Calculations with PET-OMAD-S in UPET give the Young's modulus, mean nearest-neighbour distance, transverse speed of sound and minimum optical phonon frequency of the 20 crystals that contain silicon shown in the table.

```
crystal      structure  Young's modulus (GPa)  mean nearest-neighbour distance (Å)  transverse speed of sound (km/s)  min. optical phonon at Γ (cm⁻¹)
Ti3Si5C8           P-4                    210                                 1.92                              4.79                              168
Mo2SiC           P-6m2                    362                                 2.28                              4.26                              198
VW2Si4Ge2         C2/m                    354                                 2.58                              4.02                              145
Si3Ge              R3m                    121                                 2.36                              3.90                               84
Co4Si3Ge            R3                    279                                 2.31                              3.81                              172
Ti3MoSi2C6          C2                    165                                 1.94                              3.80                              177
Si7Sn            P-4m2                    102                                 2.39                              3.62                               66
TiPdSi            Pnma                    215                                 2.47                              3.47                              109
Nb2SiN          P4/mmm                    217                                 2.38                              3.45                             -188
HfTi3Si2Ge2         Pm                    204                                 2.53                              3.43                              113
HfSi2             Cmcm                    221                                 2.55                              3.33                              115
Si3Sn              R3m                     89                                 2.43                              3.08                               63
ZrTaSi            Fmmm                    228                                 2.66                              3.07                              105
HfMoSi            Fmmm                    242                                 2.60                              3.01                              115
HfRuSi            Pnma                    228                                 2.53                              2.83                               88
Si2Ge3Sn        Pmn2_1                     90                                 2.42                              2.77                               38
Ti2PtMoSi4          Pm                    149                                 2.45                              2.77                               84
SiSn          wurtzite                     75                                 2.59                              2.54                               47
Zn4SiSn3As8         C2                     75                                 2.44                              2.33                               43
SiSe2            I-42d                     36                                 2.29                              1.92                               64
```

As a rule, though not without exception, a crystal with a higher Young's modulus also has a higher minimum optical phonon frequency. The trend does not hold for every pair. ZrTaSi has the higher Young's modulus (228 GPa against 165 GPa), yet its minimum optical phonon frequency is lower than that of Ti3MoSi2C6 (105 cm⁻¹ against 177 cm⁻¹). The mean Young's modulus is 86 GPa over the 5 crystals that contain tin and 215 GPa over the rest. The table of phonon frequencies should be read with one convention in mind: a negative value marks an imaginary frequency. Where such a value occurs, the structure is not stable in this form.